**Change in volume per atom and distance to the site's neighbours of point defects in crystals that contain niobium**

This table covers 10 point defects in crystals that contain niobium. The columns give change in volume per atom and distance to the site's neighbours, calculated with PET-MAD-S 1.6 in UPET.

```
crystal   crystal structure                     defect  change in volume (%)  mean distance to neighbours (Å)
HfNb2                 P-3m1                   16.7% Mn                -3.197                             3.01
TaNbW2                 P2/m                   12.5% Zr                 0.577                             2.84
NbWMo                  P3m1                     25% Ag                 0.621                             2.83
Nb2AsP                 Imm2                     20% Se                -0.061                             2.62
Ti3NbC4                R-3m                      25% P                11.450                             2.57
NbB2                 P6/mmm  V-doped, cell of 54 atoms                -0.912                             2.41
Nb2C              CdI2 type                    11.1% S                 2.100                             2.35
Ta3Nb5N8               P3m1                    4.17% O                -0.132                             2.26
Nb2CN                  R-3m                   12.5% Ti                -1.466                             2.19
NbB                    Cmcm  C-doped, cell of 28 atoms                -0.762                             1.87
```

Ti3NbC4 with 25% P has the largest change in volume per atom in the table, 11.450 %. The smallest change in volume per atom belongs to HfNb2 with 16.7% Mn, with -3.197 %. The distance to the site's neighbours varies without clear relation to the change in volume per atom. The crystals that contain carbon number 3. Their change in volume per atom is 4.028 % on average, against -0.552 % for the others.